**Gap between filled and empty levels and distance to the site's neighbours of point defects in crystals that contain oxygen**

This table gives 8 point defects in crystals that contain oxygen and their gap between filled and empty levels and distance to the site's neighbours. All values come from r2SCAN calculations run in the unnamed code.

| crystal | crystal structure | defect | gap between filled and empty levels (eV) | mean distance to neighbours (Å) |
|---|---|---|---|---|
| La2Zn2SbAsO2 | P4mm | 12.5% Ga | 0.000 | 2.8343 |
| LiTaO3 | R3c | Na-doped, cell of 40 atoms | 4.240 | 2.3049 |
| Mg2Mo3O8 | P6_3mc | Bi-doped, cell of 26 atoms | 0.000 | 2.2588 |
| SnO2 | rutile | 25% Na | 0.000 | 2.2414 |
| Zn3GaInO6 | R3m | Sn-doped, cell of 44 atoms | 0.000 | 2.1130 |
| SnSiO4 | Cmmm | 3.12% N | 2.191 | 2.0593 |
| AlGaO3 | R32 | Zn-doped, cell of 40 atoms | 0.000 | 2.0428 |
| CrReO4 | P-43m | 12.5% N | 0.000 | 1.8247 |

The distance to the site's neighbours ranges from 1.8247 Å for CrReO4 with 12.5% N to 2.8343 Å for La2Zn2SbAsO2 with 12.5% Ga. No clear link between the gap between filled and empty levels and the distance to the site's neighbours appears in these data.